## Screening crystals of space group P4/mmm by shear modulus, elastic constant C13, elastic constant C11 and minimum optical phonon frequency

Here we give the shear modulus, elastic constant C13, elastic constant C11 and minimum optical phonon frequency for 13 crystals of space group P4/mmm. These are calculated values, obtained with PBEsol in the unnamed plane-wave code.

```
crystal	shear modulus (GPa)	C13 (GPa)	C11 (GPa)	min. optical phonon at Γ (cm⁻¹)
Ba6SiGeO2	27.2	22	84.83	14.7
BaHfZn2	29.7	48	74.16	64.7
Y2ZnPt	39.2	62	139.68	86.0
Al5FeCu4	58.9	126	188.35	84.8
TiNbAl5W	62.6	88	187.76	121.0
Ta2Al5Pt	62.8	100	228.48	66.9
Ta5W4Mo	81.8	200	385.93	42.2
Al5Fe3	108.2	112	288.35	133.7
Al5Co4Pt	110.4	151	349.97	63.0
Cs2TaNbO6	123.1	96	369.69	-339.5
CaZrAl2O6	140.5	113	399.51	-240.7
AlCo2Mo	144.4	166	447.51	178.9
TaNbV2C4	216.9	129	609.04	124.3
```

Sorting the table by shear modulus shows the elastic constant C11 mostly increasing along with it. Al5Co4Pt goes against the trend when set beside Ta5W4Mo. Its shear modulus is higher, 110.4 GPa against 81.8 GPa, while its elastic constant C11 is lower, 349.97 GPa against 385.93 GPa.

A negative value in this table stands for an imaginary phonon frequency. An imaginary frequency means that the structure is not stable in this form.